Calculated lattice parameter a and density for crystals of the Cu3Au type

We consider 11 crystals of the Cu3Au type. Their lattice parameter a and density were calculated with CP2K 2026.2 at the PBE level and are listed below.

```
crystal   a (Å)  density (g/cm³)
RhIr3    3.8563             19.7
NiW3     3.8948             17.1
MgPd3    3.9901              9.0
YIn3     4.6609              7.1
YGa3     4.2884              6.3
CaSn3    4.8055              5.9
Ti3Al    4.0518              4.3
YAl3     4.2646              3.6
ScAl3    4.1045              3.0
Sr3Ca    5.9124              2.4
SrCa3    5.6550              1.9
```

The lattice parameter a ranges from 3.8563 Å for RhIr3 to 5.9124 Å for Sr3Ca. A tendency can be seen in the table: a larger lattice parameter a mostly comes with a lower density.

Not every pair follows this pattern. For YIn3 the lattice parameter a is 4.6609 Å and for Ti3Al it is 4.0518 Å, so YIn3 has the larger lattice parameter a, yet the density of YIn3, 7.1 g/cm³, is higher than the 4.3 g/cm³ of Ti3Al. The lattice parameter a increases at every step of the series YAl3 4.2646 Å, YGa3 4.2884 Å, YIn3 4.6609 Å, in which one element is replaced by the next one down its group.